The table below gives the band gaps of 16 crystals that contain titanium, which I calculated with LDA+U in VASP. I took the structures from an earlier relaxation at the PBE level. Unlike the other columns, the mean atomic mass is fixed by the formula.

| crystal | mean atomic mass (u) | band gap (eV) |
|---|---|---|
| TiSi3O8 (C2/m) | 21.7 | 2.087 |
| MgTi2CoO6 (R3) | 27.5 | 2.600 |
| ZrTiO4 (Pmn2_1) | 33.8 | 3.554 |
| Ti2TaVO8 (P1) | 38.0 | 0.663 |
| Sr2ZrTiO6 (P4/mmm) | 41.0 | 2.607 |
| BaSrTi2O6 (Pm) | 41.7 | 2.361 |
| BaSrTi2O6 (Fm-3m) | 41.7 | 2.167 |
| Sr2TiSnO6 (Amm2) | 43.8 | 2.337 |
| La2TiFeO6 (P4/mmm) | 47.8 | 0.000 |
| SrTi2PbO6 (Imm2) | 48.7 | 2.605 |
| TiTaO4 (P2_1/c) | 48.8 | 0.000 |
| TiVW2O8 (Immm) | 49.5 | 0.000 |
| Sr2HfTiO6 (Amm2) | 49.8 | 3.012 |
| Ba2ZrTiO6 (P4/mmm) | 51.0 | 2.446 |
| Sr2TiPbO6 (Amm2) | 52.6 | 0.875 |
| ZrTiPb2O6 (P4/mmm) | 64.9 | 2.170 |

Sorting by mean atomic mass does not bring the band gap into any clear order. SrTi2PbO6 and TiTaO4 have nearly the same mean atomic mass (48.7 u and 48.8 u) but clearly different band gap (2.605 eV and 0.000 eV).